Calculated values of the mean nearest-neighbour distance and surface energy are presented for 11 films that contain silver. The calculations were carried out with SevenNet 0.13.0 at the SevenNet-0 level.

\begin{tabular}{lrrrr}
\hline
crystal & crystal structure & film & mean nearest-neighbour distance (Å) & surface energy (J/m²) \\
\hline
Ba2AgAuBi2(11-20) & P-6m2 & 10.0 Å & 3.013 & 0.389 \\
CdAg(110) & CsCl type & 9.4 Å & 2.986 & 0.552 \\
AgInTe2(110) & I-42d & 6.8 Å & 2.770 & 0.205 \\
CaAgP(10-10) & P-62m & 18.3 Å & 2.723 & 0.785 \\
BaAg2S2(11-20) & P-3m1 & 8.8 Å & 2.674 & 0.379 \\
Al3Ag(010) & C2/m & 5.9 Å & 2.656 & 0.651 \\
ZnGaAgSe3(010) & Cm & 4.0 Å & 2.419 & 0.180 \\
AgGaS2(110) & I-42d & 10.0 Å & 2.335 & 0.351 \\
Ag2PdO2(010) & Immm & 9.0 Å & 2.157 & 0.529 \\
AgPS3(110) & C2/m & 17.0 Å & 2.141 & 0.019 \\
GaAgO2(10-10) & R-3m & 4.3 Å & 1.998 & 1.511 \\
\hline
\end{tabular}

No clear relationship between the mean nearest-neighbour distance and the surface energy emerges from this table. The 3 crystals that contain sulfur have a mean surface energy of 0.250 J/m², compared with 0.600 J/m² for the remainder.